# Calculated distance to the site's neighbours and change in volume per atom of point defects in crystals that contain tellurium

This entry records calculated distance to the site's neighbours and change in volume per atom for 7 point defects in crystals that contain tellurium. All values were obtained with TPSS as implemented in VASP.

| crystal | crystal structure | defect | mean distance to neighbours (Å) | change in volume (%) |
|---|---|---|---|---|
| CuBiTeO | P4/nmm | Pt-doped, cell of 32 atoms | 2.754 | 0.47 |
| GeSb2Te2Se2 | R-3m | Br-doped, cell of 28 atoms | 3.307 | 4.29 |
| Hg5Te4S | R3m | 8.33% Cl | 3.044 | 0.78 |
| ReTeS | F-43m | 25% As | 2.490 | 0.30 |
| Mg2Cd2HgTe5 | R3m | 16.7% Sb | 3.070 | 1.96 |
| CdCu2SnTe4 | I-42m | Pd-doped, cell of 32 atoms | 2.643 | 0.42 |
| CdHgTeS | Cm | 12.5% Ga, +1.5% biaxial strain in the (11-20) plane | 2.512 | −0.14 |

In most cases, a crystal with a larger change in volume per atom also has a larger distance to the site's neighbours. ReTeS with 25% As and CdHgTeS with 12.5% Ga run against this tendency. ReTeS with 25% As has the larger change in volume per atom of the two (0.30 % against −0.14 %), yet its distance to the site's neighbours is smaller (2.490 Å against 2.512 Å). Taking the 3 crystals that contain sulfur as a group gives a mean change in volume per atom of 0.31 %, compared with 1.78 % for the rest of the table.